The following table holds results for 14 crystals of space group R3, namely their refractive index and Poisson's ratio. These were computed with PBEsol in VASP 6.6.1.

| crystal | long-wavelength refractive index | Poisson's ratio |
|---|---|---|
| TiCd2SnO6 | 2.329 | 0.3603 |
| Lu2GaInO6 | 2.136 | 0.3224 |
| Sc2AlInO6 | 2.115 | 0.3121 |
| AlIn3O6 | 2.142 | 0.3108 |
| LuYSc2O6 | 2.107 | 0.3077 |
| LuYAl2O6 | 1.998 | 0.3051 |
| MgZnGeSnO6 | 2.041 | 0.3022 |
| Y3AlO6 | 2.051 | 0.3003 |
| Hf3Si3N8 | 2.582 | 0.2949 |
| LaSc2AlO6 | 2.179 | 0.2839 |
| MgZnSi2O6 | 1.868 | 0.2831 |
| ScAl2GaO6 | 2.007 | 0.2784 |
| Mg2HfSnO6 | 2.007 | 0.2676 |
| Li2TaBiO6 | 2.482 | 0.2193 |

Of the crystals in the table, TiCd2SnO6 has the highest Poisson's ratio, at 0.3603, and Li2TaBiO6 has the lowest, at 0.2193. In this table, the refractive index and the Poisson's ratio show no clear relation to each other.